Data on point defects in crystals that contain molybdenum: defect formation energy, outward shift of the neighbours and maximum shift of a host atom

This table collects calculated defect formation energy, outward shift of the neighbours and maximum shift of a host atom for 10 point defects in crystals that contain molybdenum, obtained with MACE-MPA-0+D3(BJ) as implemented in MACE.

| crystal | crystal structure | defect | defect formation energy (eV) | mean outward shift of neighbours (Å) | max. shift of a host atom (Å) |
|---|---|---|---|---|---|
| WMo3Te2Se6 | P3m1 | W-on-Mo antisite (site 1 of 3), cell of 36 atoms | 0.5 | 0.004 | 0.026 |
| Mo4Te2Se5S | Pm | Se-on-Te antisite (site 2 of 2), cell of 24 atoms | −0.8 | −0.015 | 0.027 |
| Mo4Te2Se3S3 | Pm | Se vacancy (site 2 of 3), cell of 23 atoms | 3.0 | −0.006 | 0.031 |
| Mo2Se3S | P3m1 | Se vacancy (site 3 of 3), cell of 23 atoms | 2.8 | −0.013 | 0.070 |
| Mo4Te3Se4S | P3m1 | Se-on-S antisite, cell of 48 atoms | 0.2 | 0.127 | 0.132 |
| WMoSeS3 | P3m1 | Mo vacancy (next to 6 S), cell of 35 atoms | 5.4 | −0.107 | 0.147 |
| Mo2SeS3 | P-3m1 | S vacancy (site 3 of 3), cell of 35 atoms | 3.0 | 0.013 | 0.166 |
| WMoS4 | P-6m2 | S vacancy (next to 3 W), +2.25% biaxial strain in the (0001) plane, cell of 23 atoms | 3.6 | 0.123 | 0.198 |
| TaReMo2S8 | Pmm2 | Ta-on-Mo antisite (site 2 of 2), cell of 24 atoms | −0.6 | 0.025 | 0.239 |
| Cr2MoGe6 | C222 | Ge vacancy (next to 2 Cr, 5 Ge and 3 Mo), cell of 35 atoms | 0.5 | −0.081 | 0.323 |

For outward shift of the neighbours, the extremes are the Se-on-S antisite in Mo4Te3Se4S with 0.127 Å and the Mo vacancy in WMoSeS3 with −0.107 Å. Sorting the entries by defect formation energy gives no recognizable pattern in the outward shift of the neighbours.

Each defect is neutral, and its energy is given for atoms exchanged with the pure elements.